### Calculated minimum direct gaps of crystals of three elements

Calculations with r2SCANh, performed in the unnamed code, provide the minimum direct gaps of the 15 crystals of three elements shown below. Before these calculations, all structures had been relaxed using r2SCAN. As a quantity determined by the formula, the mean atomic mass is not among the calculated results.

```
crystal           minimum direct gap (eV)  mean atomic mass (u)
MgSiO3 (R3c)                         7.48                    20
ScAl5N6 (P3m1)                       4.16                    22
YSc4N5 (C2/m)                        1.80                    34
HfSi4C5 (I-4)                        2.80                    35
ScGa5N6 (P3m1)                       3.17                    40
GaCuO2 (R-3m)                        3.29                    41
Zr3Ge3N8 (R-3m)                      2.60                    43
TaVO5 (P2_1/m)                       2.99                    45
Ga5InN6 (P3m1)                       1.87                    46
Ge3Sn3N8 (R-3m)                      2.08                    49
Ga2In3N5 (Imm2)                      1.06                    55
ScIn5N6 (P3m1)                       1.13                    59
Ga2In3As5 (Imm2)                     0.73                    86
Ga5InSb6 (P3m1)                      0.51                    99
Zn2HgTe3 (P1)                        1.09                   119
```

Crystals with a larger minimum direct gap generally have a lower mean atomic mass. Against this tendency, the mean atomic mass of TaVO5 is higher than that of YSc4N5, 45 u as opposed to 34 u, even though TaVO5 has the larger minimum direct gap of the two (2.99 eV as opposed to 1.80 eV). The largest minimum direct gap belongs to MgSiO3 (7.48 eV), the smallest to Ga5InSb6 (0.51 eV). Separating the 3 crystals that contain oxygen from the rest gives mean minimum direct gap values of 4.59 eV and 1.92 eV respectively. In the series ScAl5N6 4.16 eV, ScGa5N6 3.17 eV, ScIn5N6 1.13 eV, where one element is replaced by the next one down in the same group, the minimum direct gap falls at each step.